For 11 films with (11-20) faces, the table gives the work function and density of states near the Fermi level as calculated with PBEsol in GPAW 26.7.0.

| crystal | crystal structure | film | work function (eV) | DOS within 0.2 eV of the Fermi level (states/eV per atom) |
|---|---|---|---|---|
| In3Au2Sn(11-20) | R3m | 4.6 Å | 4.3 | 0.49 |
| Al2GaCo2(11-20) | P3m1 | 8.0 Å | 4.7 | 0.87 |
| CoNiMoSi3(11-20) | R3m | 7.5 Å | 4.7 | 0.64 |
| Ba2N(11-20) | R-3m | 9.9 Å | 2.2 | 0.45 |
| TaRu(11-20) | R-3m | 4.4 Å | 4.1 | 1.15 |
| Ta2C(11-20) | R-3m | 4.6 Å | 3.8 | 0.78 |
| LuTe(11-20) | NiAs type | 10.0 Å | 3.2 | 0.64 |
| AlCu(11-20) | WC type | 8.3 Å | 4.2 | 0.36 |
| MnCdSeS(11-20) | R3m | 7.6 Å | 4.5 | 0.19 |
| Co2PBr(11-20) | P-6m2 | 6.4 Å | 5.0 | 0.93 |
| ZrB2(11-20) | – | 8 Å, Zr at the surface | 4.0 | 0.44 |

No evident pattern links the density of states near the Fermi level to the work function among these crystals. Averaged over the 3 crystals that contain cobalt, the density of states near the Fermi level is 0.81 states/eV per atom, against 0.56 states/eV per atom for the rest. Of the crystals listed, TaRu(11-20) has the highest density of states near the Fermi level, at 1.15 states/eV per atom, and MnCdSeS(11-20) the lowest density of states near the Fermi level, at 0.19 states/eV per atom.